**Outward shift of the neighbours, defect formation energy, gap between filled and empty levels and maximum shift of a host atom in a set of point defects in crystals that contain silicon**

Here are 13 point defects in crystals that contain silicon. For each one the table gives the outward shift of the neighbours, defect formation energy, gap between filled and empty levels and maximum shift of a host atom. These are calculated values, from PBE runs in VASP.

| crystal | crystal structure | defect | mean outward shift of neighbours (Å) | defect formation energy (eV) | gap between filled and empty levels (eV) | max. shift of a host atom (Å) |
|---|---|---|---|---|---|---|
| SiGe | Pmc2_1 | Ge-on-Si antisite (next to 3 Ge and 1 Si), cell of 24 atoms | 0.045 | 0.04 | 0.567 | 0.05 |
| Ti2NiPtSi2 | Pmc2_1 | Ti-on-Pt antisite, cell of 24 atoms | -0.003 | 1.79 | 0.000 | 0.09 |
| SiGe5N8 | Pm | N vacancy (site 5 of 8), cell of 27 atoms | -0.108 | 2.31 | 0.000 | 0.14 |
| Si2GeN4 | Imma | N vacancy (next to 2 Ge and 2 Si), cell of 27 atoms | 0.004 | 3.62 | 0.000 | 0.15 |
| BaSi2 | Pnma | Si vacancy (site 3 of 3), cell of 23 atoms | -0.086 | 0.56 | 0.151 | 0.18 |
| Si3Sn | R3 | Si-on-Sn antisite (site 3 of 3), cell of 24 atoms | -0.177 | 0.46 | 0.293 | 0.18 |
| SiC | wurtzite | C-on-Si antisite, cell of 36 atoms | -0.207 | 4.10 | 2.240 | 0.21 |
| Si4GeC3 | I-42m | C vacancy (site 2 of 2), cell of 31 atoms | 0.007 | 0.99 | 0.072 | 0.24 |
| Hf2SiSnO8 | I-4m2 | Hf vacancy (4-fold site), cell of 23 atoms | 0.019 | 16.83 | 0.000 | 0.25 |
| Si3Ge3Sn | Imm2 | Sn vacancy (next to 2 Ge and 2 Si), cell of 27 atoms | -0.256 | 2.45 | 0.000 | 0.37 |
| Si4Ge | Cm | Ge vacancy (site 2 of 2), cell of 29 atoms | -0.328 | 3.67 | 0.000 | 0.41 |
| Si5Ge2 | R-3m | Ge vacancy (next to 1 Ge and 3 Si), cell of 41 atoms | -0.350 | 3.27 | 0.000 | 0.56 |
| Si13Ge | R3m | Si vacancy (site 2 of 13), cell of 41 atoms | -0.254 | 3.47 | 0.000 | 0.56 |

The largest outward shift of the neighbours belongs to the Ge-on-Si antisite in SiGe, with 0.045 Å. The smallest outward shift of the neighbours belongs to the Ge vacancy in Si5Ge2, with -0.350 Å. Compare the outward shift of the neighbours with the maximum shift of a host atom. In most cases the crystal whose outward shift of the neighbours is larger has the smaller maximum shift of a host atom. The Hf vacancy in Hf2SiSnO8 is an exception. Its outward shift of the neighbours is larger than that of the N vacancy in SiGe5N8 (0.019 Å against -0.108 Å). Yet its maximum shift of a host atom is larger: 0.25 Å against 0.14 Å. Each defect carries no charge. The energies assume atoms are exchanged with the pure elements.